### Crystals of space group P-3m1: density and formation energy

The density and formation energy listed here for 11 crystals of space group P-3m1 are calculated values. We obtained them with PBEsol in VASP 6.6.1. The mean atomic mass is included for reference. It follows from the formula and involves no calculation of the crystal.

| crystal | density (g/cm³) | formation energy (eV/atom) | mean atomic mass (u) |
|---|---|---|---|
| Mg3P2 | 2.3 | -0.65 | 26.97 |
| Ge2SnSe3 | 6.0 | -0.30 | 83.48 |
| YbAl2Sb2 | 6.3 | -0.32 | 94.11 |
| Cd2TeSe | 7.3 | -0.35 | 107.85 |
| HgPd2Te3 | 9.2 | -0.33 | 132.71 |
| Ta3Nb3P4C2 | 9.4 | -0.53 | 80.79 |
| Cd3Pd2 | 9.5 | -0.27 | 110.01 |
| Hg3Te2S | 9.9 | -0.04 | 148.17 |
| Ta4V6SiSn | 10.9 | -0.22 | 98.02 |
| CrW2 | 15.8 | 0.46 | 139.89 |
| PdPt2 | 18.5 | -0.03 | 165.53 |

As a rule, the density is higher where the formation energy is higher. This is a tendency, not a strict law. Compare Ge2SnSe3 with Ta3Nb3P4C2. Although Ge2SnSe3 has the higher formation energy (-0.30 eV/atom, against -0.53 eV/atom), its density of 6.0 g/cm³ is lower than the 9.4 g/cm³ of Ta3Nb3P4C2. Of the crystals listed, CrW2 has the highest formation energy (0.46 eV/atom) and Mg3P2 the lowest (-0.65 eV/atom).